Crystals of space group P4mm that contain ruthenium: elastic constant C44, elastic constant C11, bulk modulus and lattice parameter a

Here we compare 7 crystals of space group P4mm that contain ruthenium. For each, the table gives the elastic constant C44, elastic constant C11, bulk modulus and lattice parameter a. These were calculated with PET-OMAD-S, using UPET 0.3.1.

```
crystal	C44 (GPa)	C11 (GPa)	bulk modulus (GPa)	a (Å)
Ta2CuRu	105.6	267.2	218	3.1928
CuRuMo2	46.7	285.7	254	3.1555
Ti2CuRu	86.1	224.4	158	3.1229
Al7Cu3Ir2Ru2	102.2	251.9	168	3.0082
Al3NiIrRu	115.4	305.5	194	2.9787
Al3NiRhRu	109.3	284.4	182	2.9730
Al3CoNiRu	118.8	254.9	178	2.9276
```

A higher elastic constant C44 usually means a smaller lattice parameter a in this table. The link is a tendency, not an exact one. Ta2CuRu and Ti2CuRu do not fit the tendency. Ta2CuRu has a higher elastic constant C44 (105.6 GPa, against 86.1 GPa for Ti2CuRu). Its lattice parameter a is larger all the same (3.1928 Å, against 3.1229 Å). The 4 crystals that contain aluminium have a mean lattice parameter a of 2.9719 Å. The others have a mean of 3.1571 Å.